# Crystals that contain lithium: net spin moment per atom and band gap

Below are net spin moment per atom and band gap of 18 crystals that contain lithium. None of the values is measured. They were computed in the unnamed code with r2SCAN. Mean atomic mass comes from the chemical formula, not from the calculations.

```
crystal,mean atomic mass (u),net moment per atom (μB),band gap (eV)
Li4VCO6 (C2),16,0.08,1.1
Li2CuO2 (Immm),22,0.20,0.8
LiCrO2 (C2/m),23,0.00,2.6
LiCoF4 (P2_1/c),24,0.67,1.1
LiVMnO4 (Cmcm),25,0.71,1.3
Li2V2MnFeO8 (C2/m),25,0.64,0.6
LiMn2O4 (spinel),26,0.71,0.0
LiCo2O4 (Imma),27,0.00,0.4
LiTi (CsCl type),27,0.56,0.0
Ca2LiRuO6 (I4/m),28,0.10,0.0
LiCu2F5 (Cmcm),29,0.25,0.8
Li2MnFeAs2O8 (Pmc2_1),29,0.64,0.7
LiFeAsO4 (Pnma),29,0.57,0.7
KLiMnCl6 (P312),35,0.33,1.7
Li4Nb3Mn3Te2O16 (Cm),35,0.50,0.9
Li2CuWMoO8 (P1),37,0.08,1.0
CsLiCoF4 (P4/mmm),39,0.00,0.0
LiErTa (P6_3/mmc),118,1.06,0.0
```

No clear trend links the net spin moment per atom to the band gap here. The 6 crystals that contain manganese have a mean net spin moment per atom of 0.59 μB. The others average 0.30 μB.